## Electron affinity, minimum direct gap and surface energy of films with (11-20) faces

The table that follows gathers 14 films with (11-20) faces together with their electron affinity, minimum direct gap and surface energy. The values are not measured but calculated, with PBE as implemented in VASP 6.6.1.

| crystal | crystal structure | film | electron affinity (eV) | minimum direct gap (eV) | surface energy (J/m²) |
|---|---|---|---|---|---|
| SrCaTeS(11-20) | R3m | 6.6 Å | 2.7 | 1.31 | 0.67 |
| Al2PN(11-20) | R3m | 3.5 Å | 3.2 | 2.82 | 0.39 |
| Zn5SeS4(11-20) | R3m | 3.9 Å | 3.3 | 2.73 | 0.28 |
| BaGeF6(11-20) | R-3m | 7.5 Å | 3.4 | 5.74 | 0.19 |
| MgZn3SeS3(11-20) | R3m | 7.9 Å | 3.6 | 2.46 | 0.37 |
| Zn5TeSe2S2(11-20) | R3m | 6.1 Å | 3.6 | 2.08 | 0.28 |
| Ga4InSb5(11-20) | R3m | 4.5 Å | 3.9 | 1.26 | 0.33 |
| Cd2SeS(11-20) | R3m | 4.3 Å | 3.9 | 2.00 | 0.23 |
| NaBiS2(11-20) | R-3m | 6.1 Å | 4.0 | 0.57 | 0.61 |
| InSb(11-20) | wurtzite | 7.0 Å | 4.2 | 1.10 | 0.32 |
| ZnSiN2(11-20) | R3m | 6.2 Å | 4.2 | 1.45 | 1.01 |
| VTlC2(11-20) | R3m | 5.2 Å | 4.3 | 0.42 | 1.18 |
| Zn2Hg2SeS3(11-20) | P3m1 | 10.2 Å | 4.5 | 1.18 | 0.17 |
| Al5P3N2(11-20) | R3m | 5.4 Å | 4.6 | 0.73 | 0.71 |

No crystal in the table exceeds Al5P3N2(11-20) in electron affinity (4.6 eV), and none falls below SrCaTeS(11-20) (2.7 eV). Looking down the table, I see that the crystals with a larger minimum direct gap mostly show a smaller electron affinity. I note an exception in MgZn3SeS3(11-20) and SrCaTeS(11-20). Although MgZn3SeS3(11-20) has a larger minimum direct gap (2.46 eV) than SrCaTeS(11-20) (1.31 eV), its electron affinity of 3.6 eV is larger than the 2.7 eV found for SrCaTeS(11-20).